**Crystals that contain zirconium: effective hole mass and band gap**

Below are effective hole mass and band gap of 10 crystals that contain zirconium, all computed with PBEsol in Quantum ESPRESSO 7.5. Structural relaxation used a different method, PBE. PBEsol usually gives band gaps smaller than those measured.

| crystal | hole mass (mₑ) | band gap (eV) |
|---|---|---|
| ZrSi5N8 (R-3m) | 0.615 | 1.483 |
| ZrTiPb2O6 (P4mm) | 0.560 | 1.796 |
| ZrHfTiO6 (P3m1) | 0.707 | 1.835 |
| ZrTiO4 (P-42_1m) | 2.517 | 2.260 |
| ZrO2 (fluorite) | 0.709 | 3.250 |
| BaZrAl2O6 (Imm2) | 1.167 | 3.259 |
| ZrHf2SnO8 (I-42m) | 1.557 | 3.518 |
| ZrHfGe2O8 (I-4m2) | 2.357 | 3.888 |
| Zr2SiGeO8 (I-4) | 1.540 | 3.930 |
| ZrHfSi2O8 (I-4m2) | 2.386 | 4.652 |

As effective hole mass rises, band gap mostly rises too. Compare ZrTiO4 with Zr2SiGeO8. With 2.517 mₑ, ZrTiO4 has the larger effective hole mass (against 1.540 mₑ), yet its band gap of 2.260 eV is smaller than the 3.930 eV of Zr2SiGeO8. The largest effective hole mass belongs to ZrTiO4 (2.517 mₑ), the smallest to ZrTiPb2O6 (0.560 mₑ). ZrHfTiO6 and ZrO2 have nearly the same effective hole mass (0.707 mₑ and 0.709 mₑ) but clearly different band gaps (1.835 eV and 3.250 eV).